**Minimum direct gap, electronic permittivity and birefringence for a set of crystals of three elements**

For 10 crystals of three elements, the table gives the minimum direct gap, electronic permittivity and birefringence. These are calculated values, obtained with EV93 in VASP. Structures were relaxed with r2SCAN first, and the properties were then calculated on those fixed structures with a different method. Keep in mind that the mean atomic mass is simply worked out from the formula and is not an output of the calculations.

| crystal | structure | minimum direct gap (eV) | electronic relative permittivity | birefringence, extraordinary less ordinary index | mean atomic mass (u) |
|---|---|---|---|---|---|
| AlAgO2 | P3m1 | 2.097 | 5.25 | 0.16 | 41.71 |
| LiLaO2 | P6_3/mmc | 3.979 | 3.37 | -0.26 | 44.46 |
| LiInS2 | I-42d | 2.889 | 4.44 | 0.06 | 46.47 |
| Ca3Ta2O8 | R-3m | 4.864 | 3.46 | 0.05 | 46.93 |
| AlAgS2 | P3m1 | 2.325 | 6.96 | 0.18 | 49.74 |
| MgAl2Se4 | I-42m | 2.775 | 5.00 | -0.09 | 56.31 |
| Sr3Ta2O8 | R-3m | 4.994 | 3.38 | 0.04 | 57.90 |
| LaCuO2 | P6_3/mmc | 2.687 | 4.65 | -0.11 | 58.61 |
| Ba3Ta2O8 | R-3m | 5.359 | 3.51 | 0.04 | 69.38 |
| LaAgO2 | P6_3/mmc | 3.357 | 4.49 | -0.05 | 69.69 |

- There is a general tendency for a larger minimum direct gap to go with a lower electronic permittivity. Do not expect it to hold for every pair.
- Compare Ba3Ta2O8 with LiLaO2. The minimum direct gap is 5.359 eV for Ba3Ta2O8 and 3.979 eV for LiLaO2, so Ba3Ta2O8 has the larger minimum direct gap. Even so, its electronic permittivity is higher: 3.51 against 3.37.
- Along the series Ca3Ta2O8 3.46, Sr3Ta2O8 3.38, Ba3Ta2O8 3.51, only one element changes, moving down a group of the periodic table, but the electronic permittivity neither rises nor falls all the way.
- If you separate out the 3 crystals that contain aluminium, their mean electronic permittivity comes to 5.74. The remaining crystals have a mean of 3.90.